The rows hold 8 crystals that contain carbon. Their densities of states near the Fermi level are calculated values, obtained with SCAN in VASP. Before these calculations, each structure was relaxed with PBEsol. The mean atomic mass is not a calculated result. It follows from the formula. Some of these crystals exist only on paper. Calculations of this kind do not show which ones can be made.

| crystal | DOS within 0.2 eV of the Fermi level (states/eV per atom) | mean atomic mass (u) |
|---|---|---|
| GePb4C5 (R3m) | 0.246 | 96.1 |
| Nb2Mo2P3C (P3m1) | 0.285 | 60.3 |
| TaSi3Ge2C2 (P3m1) | 0.225 | 54.3 |
| Nb2VCN2 (P-6m2) | 0.400 | 46.1 |
| TiNbAlC (P-3m1) | 0.283 | 44.9 |
| NbSiC2 (P6_3mc) | 0.381 | 36.3 |
| TiVCN (R3m) | 0.395 | 31.2 |
| Si2C (P-3m1) | 0.198 | 22.7 |

The mean atomic mass does not follow the density of states near the Fermi level in any clear way. The mean density of states near the Fermi level is 0.337 states/eV per atom for the 4 crystals that contain niobium, and 0.266 states/eV per atom for the rest.